**Data set: band gap, formation energy and density of crystals that contain silicon**

Included here are 8 crystals that contain silicon, each with its band gap, formation energy and density. The calculations were carried out in SIESTA at the optB88-vdW level.

```
crystal     structure  band gap (eV)  formation energy (eV/atom)  density (g/cm³)
SiC              P3m1            0.0                       0.489             2.85
WMoSi2Ge2      P4/mmm            0.0                      -0.058             8.97
CaSiBN         P4/nmm            0.0                      -0.802             2.96
Ti2SiCN2         P3m1            0.0                      -1.247             4.83
SnSiO4          P-3m1            1.0                      -1.702             2.55
TiSi2O6          C222            4.2                      -2.937             2.33
TiSiO4          F-43m            4.0                      -2.979             1.84
ZrHfSiGeO8      I-4m2            4.5                      -3.119             5.97
```

- Crystals with a higher formation energy generally have a smaller band gap, although the pattern is not without exceptions.
- The trend does not hold for TiSi2O6 and TiSiO4. Although TiSi2O6 has the higher formation energy of the two (-2.937 eV/atom versus -2.979 eV/atom), its band gap of 4.2 eV is larger than that of TiSiO4 (4.0 eV).
- Averaged over the 4 entries that contain oxygen, the band gap is 3.4 eV, compared with 0.0 eV for the rest.